The table covers 17 crystals that contain antimony. Their elastic constant C33, mean nearest-neighbour distance, elastic constant C13 and minimum optical phonon frequency were not measured but calculated, using PET-OMat-S as implemented in UPET.

```
crystal,C33 (GPa),mean nearest-neighbour distance (Å),C13 (GPa),min. optical phonon at Γ (cm⁻¹)
Mn3Au2PtSb3 (P3m1),124.4,2.73,69.6,24.8
InAu2BiSb2 (R3m),57.7,2.90,58.6,23.4
Al2SbAs (R3m),114.4,2.54,29.9,57.8
Al4BSb2As3 (R3m),136.7,2.43,35.9,37.6
AlIn6Sb4P3 (R3m),87.8,2.67,24.6,20.9
Cs2Mg2BiSb (P4mm),17.9,3.29,9.1,49.0
AlGa2Sb3 (I-4m2),74.9,2.69,33.3,57.0
Cu2AgSb (P-6m2),128.5,2.59,66.9,83.9
Li2BiSbO6 (P4/m),333.7,2.09,31.5,-220.7
GaIn2AuSb4 (R3m),63.5,2.74,31.1,21.0
Al3BiSbP (P3m1),107.1,2.55,27.1,38.4
Al3Ga3SbP5 (P3m1),153.7,2.41,33.7,41.6
Al3Ga2SbAs4 (I-4m2),92.7,2.51,43.1,55.5
Co2Cu2SbAs (P4mm),227.6,2.47,83.7,99.1
AlGa2In3Sb6 (P3m1),82.7,2.75,19.7,23.2
Ga5Sb4As (R3m),98.0,2.63,21.0,33.0
ScMn2Sb2 (P-3m1),61.6,2.74,21.3,66.2
```

In most pairs of crystals, the one with the higher elastic constant C33 had the smaller mean nearest-neighbour distance. Mn3Au2PtSb3 and Al3Ga2SbAs4 did not fit this. The elastic constant C33 of Mn3Au2PtSb3 was higher (124.4 GPa against 92.7 GPa), but its mean nearest-neighbour distance, 2.73 Å, was larger than the 2.51 Å of Al3Ga2SbAs4. The largest mean nearest-neighbour distance in the table belonged to Cs2Mg2BiSb (3.29 Å), the smallest to Li2BiSbO6 (2.09 Å). In the phonon table, imaginary frequencies were written with a negative sign, and any such entry showed that the structure was unstable in this form. These calculations did not show whether all of these crystals can be made, and some of them exist only on paper.